## Data set on zinc-doped crystals: maximum gap near the Fermi level, distance to the site's neighbours and change in volume per atom

Listed below are 10 zinc-doped crystals and their maximum gap near the Fermi level, distance to the site's neighbours and change in volume per atom, each computed in the unnamed plane-wave code with PBEsol.

| crystal | crystal structure | defect | max. gap near the Fermi level (eV) | mean distance to neighbours (Å) | change in volume (%) |
|---|---|---|---|---|---|
| CuBSe2 | I-42d | Zn-doped, cell of 40 atoms | 1.31 | 2.42 | 0.742 |
| MgHgS2 | Cm | Zn-doped, cell of 32 atoms | 0.99 | 2.34 | −0.976 |
| CdSiP2 | I-42d | Zn-doped, cell of 32 atoms | 1.29 | 2.33 | 0.623 |
| CuBS2 | I-42d | Zn-doped, cell of 40 atoms | 1.51 | 2.29 | 0.488 |
| AlAg2BS4 | I-4 | Zn-doped, cell of 40 atoms | 1.99 | 2.28 | 2.529 |
| LiF | rock salt | Zn-doped, cell of 54 atoms | 5.41 | 2.21 | 4.004 |
| Sc2Ga5InN8 | P-42m | Zn-doped, cell of 32 atoms | 1.59 | 2.02 | −1.183 |
| Ga3AlN4 | Cm | Zn-doped, cell of 32 atoms | 2.20 | 1.99 | 0.203 |
| AlGa2N3 | P6_3mc | Zn-doped, cell of 48 atoms | 2.27 | 1.99 | 0.138 |
| GeO2 | P3_121 | Zn-doped, cell of 27 atoms | 2.81 | 1.87 | 1.113 |

Of the crystals listed, Zn-doped CuBSe2 has the largest distance to the site's neighbours, 2.42 Å, and Zn-doped GeO2 has the smallest distance to the site's neighbours, 1.87 Å. In general, the distance to the site's neighbours is smaller where the maximum gap near the Fermi level is larger. This does not hold for Zn-doped LiF compared with Zn-doped Ga3AlN4. With a larger maximum gap near the Fermi level, 5.41 eV versus 2.20 eV, Zn-doped LiF nonetheless has a larger distance to the site's neighbours, 2.21 Å versus 1.99 Å. The 3 crystals that contain gallium have a mean distance to the site's neighbours of 2.00 Å, against 2.25 Å for the rest.